The table below lists the substitution energy, change in volume per atom and distance to the site's neighbours of 9 point defects in crystals that contain carbon. All values were calculated with SevenNet-l3i5 in SevenNet.

| crystal | crystal structure | defect | substitution energy (eV) | change in volume (%) | mean distance to neighbours (Å) |
|---|---|---|---|---|---|
| ZrHf2C3 | P-3m1 | Ti-doped, cell of 24 atoms | 0.275 | -1.77 | 2.283 |
| NbW2CN2 | P3m1 | Ti-doped, cell of 24 atoms | -1.785 | -0.83 | 2.263 |
| Zr2CN | Pmmm | B-doped, +3% biaxial strain in the (100) plane, cell of 32 atoms | 2.303 | 0.50 | 2.376 |
| Hf5NbCN5 | P3m1 | Zr-doped, cell of 36 atoms | 0.127 | 0.56 | 2.346 |
| Ti2CN | R-3m | F-doped, cell of 28 atoms | -0.800 | 1.37 | 2.285 |
| TiC | rock salt | Hf-doped, cell of 32 atoms | 0.205 | 1.73 | 2.230 |
| ZrTiSeC | R3m | Te-doped, cell of 28 atoms | 1.562 | 1.96 | 2.831 |
| Al6C3N2 | R-3m | Cl-doped, cell of 33 atoms | 1.919 | 4.67 | 2.446 |
| Si4GeC3 | P-43m | Sb-doped, cell of 32 atoms | 1.556 | 8.12 | 2.535 |

A tendency was apparent for the substitution energy to be higher in crystals whose distance to the site's neighbours was larger. This did not hold for Zr-doped Hf5NbCN5 and Ti-doped ZrHf2C3. The distance to the site's neighbours of Zr-doped Hf5NbCN5, 2.346 Å, exceeded that of Ti-doped ZrHf2C3, 2.283 Å, but the substitution energy of Zr-doped Hf5NbCN5 was lower, at 0.127 eV against 0.275 eV.

A further exception was F-doped Ti2CN, which had a larger distance to the site's neighbours than Hf-doped TiC (2.285 Å against 2.230 Å), yet its substitution energy of -0.800 eV was lower than that of Hf-doped TiC, at 0.205 eV. The crystals Ti-doped ZrHf2C3 and Ti-doped NbW2CN2 had nearly the same distance to the site's neighbours (2.283 Å and 2.263 Å) but clearly different values of substitution energy (0.275 eV and -1.785 eV). The substitution energy ranged from -1.785 eV for Ti-doped NbW2CN2 to 2.303 eV for B-doped Zr2CN.

The defects were treated as neutral, and their energies referred to atoms exchanged with the pure elements.